**Densities of states near the Fermi level computed for crystals of three elements**

The table below lists the densities of states near the Fermi level of 16 crystals of three elements, calculated with PBE+D3(BJ) in VASP. Before the calculations, each structure was relaxed using PBE. The mean atomic mass column is derived from the formula of each crystal, not calculated.

```
crystal    structure  mean atomic mass (u)  DOS within 0.2 eV of the Fermi level (states/eV per atom)
AgSiF6           P-1                    31                                                      0.668
GaInP2          R-3m                    62                                                      0.560
GaAlAs2       P4/mmm                    62                                                      0.527
AgPbF6           P-1                    54                                                      0.506
ZnCdSi         P-6m2                    69                                                      0.399
CuAgS2        P2_1/c                    59                                                      0.391
Ca2CdGe         Fmmm                    66                                                      0.346
Cu4SbAs         P4mm                    75                                                      0.341
InAgAu3         P3m1                   163                                                      0.332
AlAg6Bi         Pmm2                   110                                                      0.289
AlCuAg          I4mm                    66                                                      0.231
SrCuO2          Cmcm                    46                                                      0.178
Ge3Sn5Pb2         Cm                   123                                                      0.142
Ge2SnPb          R3m                   118                                                      0.126
InBP2           P3m1                    47                                                      0.104
AlCuH4          Cmmm                    16                                                      0.019
```

No clear trend connects the mean atomic mass with the density of states near the Fermi level for these crystals. The density of states near the Fermi level is highest for AgSiF6 and lowest for AlCuH4, at 0.668 states/eV per atom and 0.019 states/eV per atom respectively.